Each row gives the work function and mean nearest-neighbour distance of one of 11 films with (10-11) faces, as calculated with PBEsol in VASP.

```
crystal          crystal structure                    film  work function (eV)  mean nearest-neighbour distance (Å)
PdRh(10-11)                   R-3m                   7.0 Å                 5.1                                 2.62
Ni(10-11)                      hcp                   5.6 Å                 5.1                                 2.41
Te(10-11)                   P3_221                   5.3 Å                 4.6                                 2.78
Ag(10-11)                     R-3m                   9.8 Å                 4.5                                 2.83
Al3Ni2(10-11)                 R-3m                   4.7 Å                 4.4                                 2.33
AlAg4(10-11)                  R-3m                   7.5 Å                 4.3                                 2.71
Al4Cd(10-11)                  R-3m                   7.5 Å                 4.2                                 2.73
SnP3(10-11)                   R-3m                   5.4 Å                 4.1                                 2.31
EuCd2Sb2(10-11)                  –  7 Å, Eu at the surface                 3.8                                 2.94
Mg6CdAg(10-11)                   –  7 Å, Ag at the surface                 3.8                                 2.86
Ti3O2(10-11)                  R-3c                   6.3 Å                 3.0                                 1.98
```

Of all entries, EuCd2Sb2(10-11) has the largest mean nearest-neighbour distance, at 2.94 Å, and Ti3O2(10-11) the smallest, at 1.98 Å. Sorting by work function gives no recognisable order in mean nearest-neighbour distance.